Below are the volume per atom and basal-plane product of resistivity and mean free path of 16 crystals of space group P3m1, each obtained from an r2SCAN calculation in the unnamed plane-wave code.

| crystal | volume per atom (Å³) | basal-plane product of resistivity and mean free path (×10⁻¹⁶ Ω m²) |
|---|---|---|
| GaCu | 13.98 | 7.3 |
| In3NiAg | 19.84 | 15.6 |
| HfWSi | 17.77 | 17.8 |
| Cu2AgIr | 13.77 | 6.7 |
| WMoSiGe | 15.30 | 22.8 |
| HfMoC | 14.08 | 29.7 |
| AlWCO | 11.63 | 12.5 |
| ZrNb2CN2 | 11.38 | 7.1 |
| WMoGe | 15.63 | 11.1 |
| ZrWSi | 18.20 | 13.5 |
| TaWGe | 17.29 | 17.0 |
| AlCuAg | 14.76 | 9.0 |
| AlWN2 | 11.06 | 16.0 |
| Ti2AlRu | 15.74 | 9.4 |
| HfTiAsC | 14.73 | 10.2 |
| AlWCN | 11.82 | 22.7 |

No clear relation between the basal-plane product of resistivity and mean free path and the volume per atom is seen in this table. The mean basal-plane product of resistivity and mean free path is 21.2 ×10⁻¹⁶ Ω m² among the 3 crystals that contain molybdenum and 12.7 ×10⁻¹⁶ Ω m² among the others. These calculations do not show whether all of these crystals can be made. Some exist only on paper.